# Calculated band gap, ionisation energy and electron affinity for films that contain tellurium

The table lists band gap, ionisation energy and electron affinity for 6 films that contain tellurium. All values were calculated with LDA in CP2K. Geometries were taken from HSE06 relaxations done before these calculations.

```json
[
  {"crystal": "GeSn4Te5(100)", "crystal structure": "I4", "film": "9.8 Å", "band gap (eV)": 0.81, "ionisation energy (eV)": 4.79, "electron affinity (eV)": 3.974},
  {"crystal": "HgZnTe2(110)", "crystal structure": "I-42d", "film": "8.9 Å", "band gap (eV)": 1.19, "ionisation energy (eV)": 5.22, "electron affinity (eV)": 4.032},
  {"crystal": "Zn4CdTeSe4(010)", "crystal structure": "Imm2", "film": "8.2 Å", "band gap (eV)": 1.09, "ionisation energy (eV)": 5.20, "electron affinity (eV)": 4.109},
  {"crystal": "Zn2Cd3Te3S2(11-20)", "crystal structure": "R3m", "film": "8.5 Å", "band gap (eV)": 1.46, "ionisation energy (eV)": 5.59, "electron affinity (eV)": 4.130},
  {"crystal": "MgHgTe2(110)", "crystal structure": "I-42d", "film": "13.7 Å", "band gap (eV)": 1.22, "ionisation energy (eV)": 5.51, "electron affinity (eV)": 4.292},
  {"crystal": "MgTe(11-20)", "crystal structure": "NiAs type", "film": "12.5 Å", "band gap (eV)": 1.28, "ionisation energy (eV)": 6.06, "electron affinity (eV)": 4.774}
]
```

As a rule, where the ionisation energy is higher, the electron affinity is larger too. The tendency does not always hold. For HgZnTe2(110), the ionisation energy is higher than for Zn4CdTeSe4(010) (5.22 eV against 5.20 eV), and still its electron affinity is smaller (4.032 eV against 4.109 eV).

Mean electron affinity: 4.090 eV for the 3 crystals that contain zinc, 4.347 eV for the others. 4.774 eV for MgTe(11-20) is the largest electron affinity listed. The smallest is 3.974 eV, for GeSn4Te5(100).